### The gap between filled and empty levels, substitution energy, distance to the site's neighbours and change in volume per atom of point defects in crystals that contain hafnium

For 7 point defects in crystals that contain hafnium, we calculated the gap between filled and empty levels, substitution energy, distance to the site's neighbours and change in volume per atom with PBEsol, using the unnamed plane-wave code. The results are collected in the table that follows.

```
crystal   crystal structure                      defect  gap between filled and empty levels (eV)  substitution energy (eV)  mean distance to neighbours (Å)  change in volume (%)
HfTiO4                F-43m  Ag-doped, cell of 24 atoms                                      0.22                     13.58                            1.980                 0.715
Hf3N4                 I-43d  Pd-doped, cell of 28 atoms                                      0.00                      7.82                            2.374                 0.505
HfNb3O6                 R-3  Br-doped, cell of 40 atoms                                      0.00                      4.76                            2.619                 2.068
HfO2                 Pca2_1   F-doped, cell of 24 atoms                                      0.00                      2.24                            2.271                 1.026
HfSiC2                 P3m1  Ga-doped, cell of 72 atoms                                      0.00                      1.83                            2.108                 0.385
Hf2TiVO8                 Pm   F-doped, cell of 24 atoms                                      0.07                      0.21                            1.952                 0.840
Hf3SiO8                Immm  Nb-doped, cell of 48 atoms                                      0.00                      0.07                            2.027                 2.197
```

The distance to the site's neighbours ranges from 1.952 Å for F-doped Hf2TiVO8 up to 2.619 Å for Br-doped HfNb3O6. As a rule of thumb, the distance to the site's neighbours runs against the gap between filled and empty levels here. A crystal whose gap between filled and empty levels is larger mostly has a distance to the site's neighbours that is smaller. The tendency does not hold everywhere. Compared with F-doped Hf2TiVO8, Ag-doped HfTiO4 has a larger gap between filled and empty levels (0.22 eV against 0.07 eV) but a larger distance to the site's neighbours (1.980 Å against 1.952 Å).

Each defect here is neutral, and its energy is defined with respect to the pure elements, with which atoms are exchanged.